For 12 crystals of three elements, the shear modulus and volume per atom given below were obtained from Stillinger-Weber calculations performed with LAMMPS. Only the mean atomic mass is taken directly from the formula rather than from the calculations.

| crystal | structure | mean atomic mass (u) | shear modulus (GPa) | volume per atom (Å³) |
|---|---|---|---|---|
| ZnHg4Te5 | Imm2 | 151 | 15 | 32.55 |
| ZnHg2Te3 | Cc | 142 | 16 | 31.82 |
| Hg4TeSe3 | Pmm2 | 146 | 17 | 29.46 |
| Zn5CdTe6 | P3m1 | 100 | 20 | 29.26 |
| Zn7HgSe8 | Pm | 81 | 27 | 23.39 |
| ZnCdSe2 | I-42d | 84 | 30 | 25.12 |
| Zn2TeSe | P-4m2 | 84 | 32 | 25.64 |
| CdHgS2 | Pmn2_1 | 94 | 32 | 24.98 |
| Zn3TeSe2 | Imm2 | 80 | 33 | 24.74 |
| Zn3TeS2 | Cmc2_1 | 65 | 35 | 22.74 |
| Zn5Cd3S8 | P3m1 | 58 | 35 | 21.55 |
| Cd4SeS3 | P-43m | 78 | 39 | 25.53 |

The highest shear modulus in the table is that of Cd4SeS3, at 39 GPa, whereas ZnHg4Te5, at 15 GPa, has the lowest. As a rule, though not without exceptions, crystals whose shear modulus is higher have a lower mean atomic mass. Not all crystals follow this pattern. The shear modulus is higher for CdHgS2 (32 GPa) than for Zn7HgSe8 (27 GPa), whereas the mean atomic mass of CdHgS2 (94 u) is higher than that of Zn7HgSe8 (81 u). The 4 crystals that contain sulfur have a mean shear modulus of 35 GPa, compared with 24 GPa for the remainder.